Films with (001) faces that contain silicon: calculated ionisation energy and band gap

The table lists ionisation energy and band gap for 12 films with (001) faces that contain silicon. All values were calculated with HSE06@PBE in GPAW. All structures come from an earlier relaxation with PBEsol.

| crystal | crystal structure | film | ionisation energy (eV) | band gap (eV) |
|---|---|---|---|---|
| Zr5Si5Se4O16(001) | – | 13 Å, Se at the surface | 5.02 | 1.374 |
| Zr3Si3Se4O8(001) | – | 8 Å, Se at the surface | 5.02 | 1.241 |
| Si(001) | C2/m | 14.1 Å, H-capped | 5.07 | 1.364 |
| SiGe(001) | C2/m | 6.7 Å, H-capped | 5.39 | 2.196 |
| SiGeN2O(001) | P2_1 | 4.8 Å | 7.42 | 3.878 |
| MgSiO3(001) | C2/c | 9.8 Å | 7.53 | 4.877 |
| Si2Te3O10(001) | – | 9 Å, Si at the surface | 7.62 | 4.927 |
| Al2Si2O7(001) | C2/c | 4.4 Å | 7.67 | 5.571 |
| SiGeO4(001) | P-42_1m | 11.1 Å | 7.82 | 2.784 |
| Si2GeN4(001) | P2_1/m | 13.6 Å | 8.04 | 4.455 |
| SiO2(001) | rutile | 8.1 Å | 8.20 | 4.551 |
| ZrSiO4(001) | – | 8 Å, O at the surface | 8.70 | 6.236 |

Of all entries, ZrSiO4(001) has the largest band gap (6.236 eV). Zr3Si3Se4O8(001) has the smallest (1.241 eV). Sorting by the ionisation energy roughly sorts the crystals by the band gap as well, in the same direction. The tendency does not hold for SiGeO4(001) and MgSiO3(001). SiGeO4(001) has a higher ionisation energy (7.82 eV vs. 7.53 eV). Its band gap is nonetheless smaller (2.784 eV vs. 4.877 eV).